## Table of volume per atom, longitudinal speed of sound and elastic constant C12, crystals that contain mercury

Calculations with SevenNet-l3i5 in SevenNet were carried out for 15 crystals that contain mercury. The table gives the resulting volume per atom, longitudinal speed of sound and elastic constant C12. The calculations say nothing about whether all of these crystals can be made. Some of them have not been made and exist only as proposals.

| crystal | structure | volume per atom (Å³) | longitudinal speed of sound (km/s) | C12 (GPa) |
|---|---|---|---|---|
| CoHgAsBr | P3m1 | 23.71 | 2.251 | 21.9 |
| Hg4SeS3 | P3m1 | 28.04 | 2.972 | 41.1 |
| GaHgSbS | R3m | 28.59 | 3.046 | 22.7 |
| Mn4Hg2TeSe5 | P3m1 | 28.50 | 3.169 | 43.8 |
| MgHg2Te3 | I-4m2 | 36.33 | 2.844 | 19.3 |
| MgHg2SeS2 | P3m1 | 27.00 | 3.347 | 36.3 |
| MgCd2Hg3S6 | P3m1 | 26.15 | 3.559 | 41.0 |
| Hg5Te4Se | I-4m2 | 35.68 | 2.629 | 19.3 |
| ZnHgS2 | P3m1 | 23.52 | 3.743 | 45.6 |
| CdHgTeS | P3m1 | 31.47 | 2.861 | 33.0 |
| MgCd2Hg3Se6 | P3m1 | 29.95 | 3.167 | 35.0 |
| Al2Hg3S6 | R3 | 25.52 | 3.314 | 25.8 |
| Zn2CdHg3Te6 | P3m1 | 34.39 | 2.856 | 30.1 |
| Cd2HgF6 | P-3m1 | 14.23 | 4.184 | 74.3 |
| Zn2CdHg3Se6 | P3m1 | 28.29 | 3.174 | 38.1 |

A larger volume per atom generally goes together with a lower longitudinal speed of sound in this table. MgCd2Hg3Se6 and CoHgAsBr run against this tendency. MgCd2Hg3Se6 has the larger volume per atom of the two (29.95 Å³ against 23.71 Å³), yet its longitudinal speed of sound is higher (3.167 km/s against 2.251 km/s). A similar volume per atom does not imply a similar longitudinal speed of sound: CoHgAsBr (23.71 Å³) and ZnHgS2 (23.52 Å³) have values of the longitudinal speed of sound of 2.251 km/s and 3.743 km/s.